**Mercury-doped crystals: change in volume per atom and distance to the site's neighbours**

For each of 10 mercury-doped crystals, the table gives change in volume per atom and distance to the site's neighbours. These are PBEsol results obtained with the unnamed code.

```
crystal     crystal structure                                                             defect  change in volume (%)  mean distance to neighbours (Å)
AlAgO2                   R-3m                                         Hg-doped, cell of 28 atoms                  5.30                           2.2391
VGaC2                      Cm                                         Hg-doped, cell of 40 atoms                  1.45                           2.2491
ZnS                    P6_3mc                                         Hg-doped, cell of 48 atoms                  1.17                           2.4896
Al2Ga4As5N                 Pm                                         Hg-doped, cell of 24 atoms                  1.33                           2.5425
InAgS2                   Fdd2  Hg-doped, −1% biaxial strain in the (110) plane, cell of 32 atoms                  1.15                           2.5745
Mg3Zn3SeS5               P3m1                                         Hg-doped, cell of 36 atoms                  1.46                           2.5870
ZnSe              zinc blende                                         Hg-doped, cell of 54 atoms                  0.98                           2.6076
InAs              zinc blende                                         Hg-doped, cell of 32 atoms                 −0.24                           2.6145
Ga3In4As7                 R3m                                         Hg-doped, cell of 42 atoms                  0.68                           2.6317
In2Pt            antifluorite                                         Hg-doped, cell of 24 atoms                  0.07                           2.8053
```

Hg-doped AlAgO2 has the largest change in volume per atom in the table (5.30 %), Hg-doped InAs the smallest (−0.24 %). As a tendency, distance to the site's neighbours is smaller in crystals whose change in volume per atom is larger. The tendency does not hold for Hg-doped Mg3Zn3SeS5 and Hg-doped ZnS. Although the change in volume per atom of Hg-doped Mg3Zn3SeS5 (1.46 %) is larger than that of Hg-doped ZnS (1.17 %), its distance to the site's neighbours (2.5870 Å) is larger than that of Hg-doped ZnS (2.4896 Å). The 4 crystals that contain indium have a mean change in volume per atom of 0.41 %, the others one of 1.95 %.